We calculated the density of states near the Fermi level and lattice parameter a of 6 crystals of the NiAs type with mBEEF, using VASP 6.6.1. The results are collected in the table.

| crystal | DOS within 0.2 eV of the Fermi level (states/eV per atom) | a (Å) |
|---|---|---|
| PdGe | 0.421 | 3.672 |
| CoS | 0.467 | 3.290 |
| TiS | 0.587 | 3.254 |
| TaS | 0.567 | 3.216 |
| VS | 0.755 | 3.164 |
| NbN | 0.191 | 2.956 |

The density of states near the Fermi level was highest for VS (0.755 states/eV per atom) and lowest for NbN (0.191 states/eV per atom). In this table, the lattice parameter a and the density of states near the Fermi level showed no clear relation to each other.